Point defects in crystals that contain scandium: computed substitution energy and distance to the site's neighbours

For 18 point defects in crystals that contain scandium we compute the substitution energy and distance to the site's neighbours with PET-OMat-S in UPET. The table gives the values.

| crystal | crystal structure | defect | substitution energy (eV) | mean distance to neighbours (Å) |
|---|---|---|---|---|
| ScNbSi2O8 | I-4m2 | Ta-doped, cell of 48 atoms | -1.2 | 2.13 |
| YSc5N6 | P2/m | C-doped, cell of 24 atoms | 3.7 | 2.30 |
| Sc2TeSe2 | – | Bi-doped, sheet, cell of 35 atoms | 1.8 | 3.06 |
| NaMg4Sc | F-43m | Hf-doped, cell of 24 atoms | 1.2 | 3.49 |
| Sc5In2N7 | C2/m | Hf-doped, cell of 28 atoms | 0.1 | 2.22 |
| YScInN3 | Cm | C-doped, cell of 24 atoms | 3.3 | 2.36 |
| MgScB4 | Pmmm | Cu-doped, cell of 24 atoms | 1.3 | 2.50 |
| ScSbTe2Se | – | Pb-doped, sheet, cell of 35 atoms | -0.9 | 3.03 |
| Sc5InN6 | P2/m | Al-doped, cell of 24 atoms | 2.2 | 2.19 |
| Sc2Ge2O7 | C2/m | Bi-doped, cell of 33 atoms | 3.9 | 2.12 |
| Na3ScCl6 | P2_1/c | Zr-doped, cell of 40 atoms | 1.6 | 2.51 |
| Sc3InN4 | I4/mmm | Ge-doped, cell of 32 atoms | 0.6 | 2.20 |
| ThSc3As4 | Pm-3m | Ta-doped, cell of 32 atoms | 1.5 | 2.67 |
| YScIn2N4 | R-3m | Hf-doped, cell of 32 atoms | 0.2 | 2.25 |
| ScBiTeO2 | I4mm | Cd-doped, cell of 25 atoms | 0.1 | 2.43 |
| ScAl3C3 | P6_3/mmc | Si-doped, cell of 42 atoms | 0.4 | 1.94 |
| YSc2In2N5 | R-3m | Pb-doped, cell of 30 atoms | 2.2 | 2.45 |
| ScS | rock salt | In-doped, cell of 54 atoms | 3.5 | 2.77 |

The substitution energy does not follow the distance to the site's neighbours in any clear way across these crystals. Averaging over the 3 crystals that contain tellurium, we obtain a distance to the site's neighbours of 2.84 Å. The remaining crystals average 2.41 Å.

The defects are neutral, and their energies refer to atoms exchanged with the pure elements.